Mean nearest-neighbour distance and surface energy of films that contain aluminium

The table lists the calculated mean nearest-neighbour distance and surface energy of 17 films that contain aluminium, obtained with PET-OMat-S in UPET.

| crystal | crystal structure | film | mean nearest-neighbour distance (Å) | surface energy (J/m²) |
|---|---|---|---|---|
| Li9Al4(001) | C2/m | 10.3 Å | 2.71 | 0.66 |
| Al2In3Sb3As2(100) | Imm2 | 4.4 Å | 2.61 | 0.37 |
| Al2GaSb2As(11-20) | P3m1 | 6.4 Å | 2.57 | 0.54 |
| ZnAl4Pt(100) | I422 | 12.3 Å | 2.57 | 0.92 |
| Al2InAs3(100) | I-4m2 | 6.2 Å | 2.51 | 0.64 |
| Al2CuIr(10-10) | P6_3mc | 7.2 Å | 2.49 | 1.81 |
| Al4Ni3Pt(100) | Cmmm | 5.8 Å | 2.45 | 1.96 |
| AlGaSbP(11-20) | P3m1 | 8.2 Å | 2.44 | 0.38 |
| Al8Co3(100) | C2/m | 8.0 Å | 2.43 | 0.91 |
| Al2GaAsP2(010) | Imm2 | 11.7 Å | 2.38 | 0.91 |
| Al2GaAs2P(100) | Imm2 | 4.0 Å | 2.37 | 0.56 |
| GaAlP2(110) | I-42d | 7.7 Å | 2.35 | 0.82 |
| Cr2AlC(11-20) | P6_3/mmc | 7.1 Å | 2.10 | 2.59 |
| Sc3AlN4(100) | I4/mmm | 4.4 Å | 2.06 | 0.98 |
| Y2AlInN4(11-20) | P3m1 | 7.2 Å | 2.04 | 0.95 |
| AlBP2(010) | Cm | 8.3 Å | 2.02 | 0.64 |
| AlBSbN(11-20) | P3m1 | 6.8 Å | 1.79 | 0.20 |

Among these crystals the surface energy is highest for Cr2AlC(11-20) (2.59 J/m²) and lowest for AlBSbN(11-20) (0.20 J/m²). Across the table, surface energy does not follow mean nearest-neighbour distance in any evident way.